The following table gives the densities of 19 crystals that contain oxygen. The values are results of PBE calculations carried out in the unnamed code. The column of mean atomic mass derives from the formula alone, not from the calculations.

```
crystal              density (g/cm³)  mean atomic mass (u)
ZrPb2O3 (P6/mmm)                 7.0                    92
Bi4O (Im-3m)                    10.2                   170
BaSrInSbO6 (F-43m)               6.4                    56
Al2O (antifluorite)              2.5                    23
La5O (P6/mmm)                    7.0                   118
HfO3 (Fm-3m)                    10.1                    57
Co2O (rutile)                    7.0                    45
BaO3 (Fm-3m)                     4.9                    46
Cd3CuO (P4mm)                    8.1                    83
LaHfO (P-6m2)                    8.5                   111
Nb2SiO3 (Amm2)                   5.1                    44
CuO (zinc blende)                5.7                    40
SnO (P6/mmm)                     5.5                    67
YZr2O2 (P6/mmm)                  5.6                    61
TiO2 (P4_2/nmc)                  4.3                    27
Al3BiO3 (P3m1)                   4.8                    48
SnBi5O2 (P-3m1)                  9.7                   149
MgNb2O4 (Cmcm)                   6.1                    39
MgZn5O6 (P-4m2)                  5.0                    37
```

Of the crystals in the table, Bi4O has the highest density, at 10.2 g/cm³, and Al2O the lowest, at 2.5 g/cm³. Sorting the table by mean atomic mass shows the density increasing for the most part. The tendency fails for SnO relative to Co2O: the mean atomic mass is higher for SnO (67 u, as against 45 u), whereas the density is lower (5.5 g/cm³, as against 7.0 g/cm³). Density is mean atomic mass over volume per atom, so the larger volume per atom of SnO (20.40 Å³ against 10.57 Å³ for Co2O) accounts for its lower density, even though its atoms are heavier.